### Elastic constant C44, bulk modulus and lattice parameter a of crystals of space group F-43m that contain oxygen

Listed: 16 crystals of space group F-43m that contain oxygen, with their elastic constant C44, bulk modulus and lattice parameter a from rigid-ion Morse calculations in LAMMPS 22 Jul 2025.

| crystal | C44 (GPa) | bulk modulus (GPa) | a (Å) |
|---|---|---|---|
| Mg4SiSnO8 | 73.46 | 149.39 | 8.45 |
| Mg4SiGeO8 | 101.78 | 174.35 | 8.25 |
| BaSrZrGeO6 | 110.55 | 186.64 | 8.03 |
| MgCr4NiO8 | 93.42 | 188.47 | 8.38 |
| SiGeO4 | 62.67 | 123.47 | 7.68 |
| Mg4TiSnO8 | 88.90 | 150.87 | 8.57 |
| CaCr4CoO8 | 61.96 | 171.02 | 8.62 |
| ZnCr4CoO8 | 95.35 | 188.20 | 8.37 |
| TiGeO4 | 44.27 | 103.19 | 8.08 |
| MgSc4ZnO8 | 83.64 | 162.89 | 8.74 |
| SnSiO4 | 36.68 | 97.48 | 8.15 |
| MgAl4CoO8 | 122.24 | 209.24 | 8.07 |
| TiZn4SiO8 | 109.08 | 175.47 | 8.24 |
| Zn4SiSnO8 | 81.91 | 154.18 | 8.37 |
| TiNi4SiO8 | 105.62 | 179.59 | 8.26 |
| BaSrTiSnO6 | 109.38 | 159.86 | 8.06 |

Crystals with a higher elastic constant C44 mostly have a higher bulk modulus as well. An exception: the elastic constant C44 of BaSrTiSnO6 is higher than that of MgCr4NiO8 (109.38 GPa against 93.42 GPa), but its bulk modulus is lower (159.86 GPa against 188.47 GPa). A further counterexample is Mg4TiSnO8 compared with CaCr4CoO8. Its elastic constant C44 is higher (88.90 GPa against 61.96 GPa), and its bulk modulus is nevertheless lower (150.87 GPa against 171.02 GPa). Mean bulk modulus: 189.49 GPa for the 3 crystals that contain cobalt, 154.30 GPa for the rest. Similar elastic constant C44, different bulk modulus: SiGeO4 has 62.67 GPa and 123.47 GPa, CaCr4CoO8 has 61.96 GPa and 171.02 GPa.